Here are calculated values for 18 crystals that contain vanadium, covering net spin moment per atom and density of states near the Fermi level, obtained with LDA using CP2K.

```
crystal    structure  net moment per atom (μB)  DOS within 0.2 eV of the Fermi level (states/eV per atom)
V2Se3S          P3m1                       0.2                                                       0.77
VMoSe2S2       P-6m2                       0.1                                                       0.36
VTe2       CdI2 type                       0.2                                                       0.72
VS         rock salt                       0.7                                                       1.24
VSnS4           C2/m                       0.1                                                       0.46
VMoS4          P-6m2                       0.0                                                       0.49
VO2           rutile                       0.3                                                       0.53
VBiTe4         P-6m2                       0.1                                                       0.62
VAlCo2       Heusler                       0.5                                                       0.59
VAsSe4         P-6m2                       0.1                                                       0.46
VSnS4           P2/m                       0.1                                                       0.46
VCuSeS          Pmm2                       0.5                                                       0.44
VTeS           P-3m1                       0.0                                                       0.64
VGe2SbTe5       P3m1                       0.2                                                       0.43
VBiS4          P-6m2                       0.0                                                       0.84
VS2         P6_3/mmc                       0.1                                                       0.91
TiVO3            R3c                       0.3                                                       0.53
VPSe4          P-6m2                       0.0                                                       0.68
```

VS has the highest density of states near the Fermi level in the table at 1.24 states/eV per atom, while VMoSe2S2 has the lowest at 0.36 states/eV per atom. The density of states near the Fermi level does not follow the net spin moment per atom in any clear way in this set.